Calculated volumes per atom of crystals of space group C2/m

Calculations with PBE in VASP 6.6.1 provide the volumes per atom of the 13 crystals of space group C2/m shown in the table below. The column of mean atomic mass is obtained from the formula of each crystal rather than from the calculations.

```
crystal      volume per atom (Å³)  mean atomic mass (u)
CoCu2                        11.7                    62
CoNi4Si10                    13.2                    38
Mn2Al8Mo                     14.3                    38
NbAlO4                       12.0                    31
Mg5ZnSi2O10                  10.8                    22
Al2Ga2SiO8                   10.2                    27
TiTaAl6                      15.9                    49
HoSc2FeB4                    13.8                    44
Ni2Cu5                       11.6                    62
GaInN2                       11.8                    53
NaZn3CrSi                    17.9                    50
VCo4Mo                       11.8                    64
Zr5TiN6                      11.8                    49
```

- The volume per atom is largest for NaZn3CrSi, at 17.9 Å³, and smallest for Al2Ga2SiO8, at 10.2 Å³.
- Within this set of crystals, the volume per atom does not appear to depend on the mean atomic mass in any systematic way.
- Of the crystals in the table, 3 contain oxygen. Their mean volume per atom is 11.0 Å³, while that of the remaining crystals is 13.4 Å³.

With PBE, volumes usually come out slightly larger than measured. The densities are therefore slightly underestimated. It should be borne in mind that such calculations cannot show whether every one of these crystals can be synthesised. Some are known only on paper.